Effective electron mass, minimum direct gap and lattice parameter a across crystals of space group P-6m2 that contain sulfur

Ran 8 crystals of space group P-6m2 that contain sulfur in VASP with r2SCAN+D3(BJ). The table lists the resulting effective electron mass, minimum direct gap and lattice parameter a.

| crystal | electron mass (mₑ) | minimum direct gap (eV) | a (Å) |
|---|---|---|---|
| Al2SeS | 0.5 | 2.7 | 3.65 |
| GaS | 0.5 | 2.3 | 3.58 |
| W3MoS8 | 0.7 | 1.5 | 3.17 |
| In2SeS | 0.2 | 1.0 | 3.95 |
| WSeS | 0.4 | 1.0 | 3.23 |
| GaTlS2 | 0.2 | 0.7 | 3.76 |
| WMoSe2S2 | 0.6 | 0.7 | 3.23 |
| GaTlSeS | 0.1 | 0.3 | 3.85 |

- Effective electron mass and lattice parameter a tend to move in opposite directions here. There are exceptions.
- Compare Al2SeS and WSeS. Al2SeS has the larger effective electron mass, 0.5 mₑ against 0.4 mₑ. But its lattice parameter a is larger, 3.65 Å against 3.23 Å.
- For effective electron mass, W3MoS8 is at the top with 0.7 mₑ and GaTlSeS at the bottom with 0.1 mₑ.